### Volume per atom and formation energy for a set of crystals of space group Cm that contain bromine

For 10 crystals of space group Cm that contain bromine, the volume per atom and formation energy below were calculated with LDA in CP2K.

\begin{tabular}{lrr}
\hline
crystal & volume per atom (Å³) & formation energy (eV/atom) \\
\hline
BiSbBr & 31.262 & -0.361 \\
Ti2As3P2Br3 & 21.243 & -0.582 \\
GaCuI3Br & 28.377 & -0.682 \\
InCuI3Br & 30.496 & -0.749 \\
AlCuI3Br & 28.480 & -0.853 \\
CdSnI3Br & 34.874 & -0.925 \\
AlCuBr2Cl2 & 21.988 & -1.205 \\
ZnCdBr2Cl2 & 23.757 & -1.218 \\
ScCuI3Br & 29.834 & -1.312 \\
Mg4I5Br3 & 30.156 & -1.542 \\
\hline
\end{tabular}

In this table, formation energy and volume per atom show no clear relation.